This memo reports mean nearest-neighbour distance, formation energy and density for 9 crystals of two elements. All values come from SCAN calculations in VASP 6.6.1.

```
crystal               mean nearest-neighbour distance (Å)  formation energy (eV/atom)  density (g/cm³)
TaN (P-62m)                                         2.075                     -1.3059             14.4
HfN (NiAs type)                                     2.250                     -1.9465             14.1
PtTe (NiAs type)                                    2.776                     -0.3011             12.7
TlCl (CsCl type)                                    3.309                     -1.1181              7.1
Mg2Pt (antifluorite)                                2.674                     -0.8016              6.9
Sb3As (R-3m)                                        2.746                      0.0272              6.4
In2Sn (antifluorite)                                3.091                      0.0138              6.4
Ge9Sn (Imm2)                                        2.477                      0.0227              5.3
SiGe5 (P2_1)                                        2.450                      0.1853              5.3
```

A higher density usually goes with a lower formation energy in this set. One exception is TaN compared with HfN. Its density is higher (14.4 g/cm³ against 14.1 g/cm³), while its formation energy is higher (-1.3059 eV/atom against -1.9465 eV/atom). The formation energy ranges from -1.9465 eV/atom for HfN up to 0.1853 eV/atom for SiGe5.